Here are 18 crystals that contain silicon, each with its refractive index and band gap. The numbers come from calculations with r2SCAN+D3(BJ)-ATM, run in the unnamed plane-wave code. The crystal structures were relaxed beforehand with r2SCAN.

| crystal | long-wavelength refractive index | band gap (eV) |
|---|---|---|
| TiSiO4 (Cmmm) | 2.27 | 1.49 |
| Ge2SiN4 (Cc) | 2.23 | 3.17 |
| SiGe4SnN8 (Pm) | 2.21 | 2.41 |
| Si2Ge3SnN8 (Pm) | 2.16 | 2.74 |
| Si3Ge2SnN8 (Pm) | 2.13 | 3.08 |
| Si5GeN8 (I-4) | 2.13 | 4.27 |
| Mg2SiGeN4 (P2_1) | 2.09 | 4.06 |
| In2SiGeO7 (Cm) | 1.84 | 3.19 |
| La2SiGeO7 (Cm) | 1.81 | 4.91 |
| Al2SiGeO7 (Cm) | 1.73 | 4.55 |
| SiGeSn2O8 (C2) | 1.69 | 3.37 |
| ZrSiO4 (P2) | 1.66 | 5.11 |
| ZrSi3Ge2O12 (P1) | 1.65 | 5.13 |
| TiSiGeSnO8 (P1) | 1.63 | 3.98 |
| SiGeO4 (P2) | 1.62 | 5.11 |
| Si2GeSnO8 (P1) | 1.61 | 3.92 |
| SiGeO4 (C222_1) | 1.57 | 5.20 |
| SiO2 (C222_1) | 1.47 | 6.33 |

Look down the table, and a pattern appears. A higher refractive index generally goes with a smaller band gap. La2SiGeO7 and Si2GeSnO8 break the pattern. The refractive index of La2SiGeO7, 1.81, is higher than the 1.61 of Si2GeSnO8. Even so, its band gap is larger: 4.91 eV against 3.92 eV. Among the crystals, 12 contain oxygen. Their mean refractive index is 1.71, compared with 2.16 for the others. TiSiO4 has the highest refractive index in the table. The lowest belongs to SiO2.